We calculated the bulk modulus, shear modulus and mean nearest-neighbour distance of 13 crystals of space group P-6m2 that contain germanium with MACE-MPA-0. The calculations were run in MACE, and the results are collected in the table below.

| crystal | bulk modulus (GPa) | shear modulus (GPa) | mean nearest-neighbour distance (Å) |
|---|---|---|---|
| BaLaZn2Ge2 | 48.0 | 32 | 2.8221 |
| MgGeN2 | 154.8 | 65 | 2.0676 |
| ScTaGeO | 151.9 | 53 | 2.3588 |
| HfCo6Si3Ge3 | 199.0 | 103 | 2.3996 |
| Co4GeSn | 182.5 | 40 | 2.4146 |
| Ge3Sn | 60.2 | 28 | 2.5109 |
| Ni2GeP | 131.5 | 43 | 2.3788 |
| CdAu2Ru2Ge | 155.9 | 32 | 2.6644 |
| Cr3Co3Ge2 | 171.1 | 60 | 2.4058 |
| CdAu2Pt2Ge | 135.1 | 11 | 2.7253 |
| Ti4SiGe | 160.1 | 72 | 2.6145 |
| Ni2Ir2SiGe | 262.9 | 66 | 2.4272 |
| BaCaZn2Ge2 | 44.1 | 26 | 2.8059 |

Broadly, the shear modulus follows the bulk modulus: a higher bulk modulus mostly goes with a higher shear modulus. Compare Co4GeSn with MgGeN2: the bulk modulus of Co4GeSn is higher (182.5 GPa against 154.8 GPa), while its shear modulus is lower (40 GPa against 65 GPa). This runs against the tendency. Among these crystals the bulk modulus is highest for Ni2Ir2SiGe and lowest for BaCaZn2Ge2, with values of 262.9 GPa and 44.1 GPa.

Whether all of these crystals can be prepared is not something these calculations can answer. Some are known only from calculations.